# Calculated density, mean nearest-neighbour distance and formation energy of crystals of two elements

Calculations with r2SCAN+D4, carried out in the unnamed plane-wave code, gave the density, mean nearest-neighbour distance and formation energy of 13 crystals of two elements shown in the table.

| crystal | structure | density (g/cm³) | mean nearest-neighbour distance (Å) | formation energy (eV/atom) |
|---|---|---|---|---|
| GaN | rock salt | 7.5 | 2.1011 | -0.2682 |
| In2O3 | Ia-3 | 7.1 | 2.1355 | -1.9001 |
| CdTe | wurtzite | 5.7 | 2.8272 | -0.5394 |
| Si3N4 | Fd-3m | 4.1 | 1.7981 | -1.2056 |
| In2O3 | P-3m1 | 7.5 | 2.1523 | -1.7357 |
| In2O3 | C2/m | 7.6 | 2.1310 | -1.8070 |
| GaN | WC type | 7.1 | 2.1437 | 0.2856 |
| ZnSb2 | Pa-3 | 6.9 | 2.7626 | 0.1376 |
| AlSe | Pnnm | 3.4 | 2.4264 | -0.7459 |
| SrSi2 | P4_332 | 3.5 | 2.6729 | -0.4259 |
| SiC | P6_3mc | 3.2 | 1.8802 | -0.3753 |
| ZnTe | zinc blende | 5.7 | 2.6361 | -0.5512 |
| Sr2As | I4/mmm | 4.3 | 3.1818 | -1.0430 |

Of the crystals in the table, GaN (WC type) had the highest formation energy (0.2856 eV/atom) and In2O3 (Ia-3) the lowest formation energy (-1.9001 eV/atom). A comparison of the density with the formation energy revealed no systematic connection for these crystals. A mean formation energy of -1.8143 eV/atom was found for the 3 crystals that contain indium, against -0.4731 eV/atom for the others.